Results for crystals of space group Pm-3n: calculated density and mean nearest-neighbour distance

Calculations with LDA in CP2K 2026.2 provided the density and mean nearest-neighbour distance of 6 crystals of space group Pm-3n, which are presented in the following table. The column for mean atomic mass is derived from the chemical formulae rather than from the calculations.

```
crystal  density (g/cm³)  mean nearest-neighbour distance (Å)  mean atomic mass (u)
Mo3Ge             10.292                               2.5128                  90.1
Mo3Si              9.262                               2.4907                  79.0
V3As               7.605                               2.3849                  56.9
V3Ge               7.403                               2.3983                  56.4
Cr3Si              7.077                               2.2755                  46.0
V3Si               6.137                               2.3725                  45.2
```

In the majority of cases, the crystals of larger mean nearest-neighbour distance are also those of higher density. An exception is V3Ge. Its mean nearest-neighbour distance (2.3983 Å) is larger than that of V3As (2.3849 Å), yet its density, 7.403 g/cm³, is lower than the 7.605 g/cm³ of V3As. Among the crystals in the table, Mo3Ge has the largest mean nearest-neighbour distance, at 2.5128 Å, and Cr3Si has the smallest mean nearest-neighbour distance, at 2.2755 Å.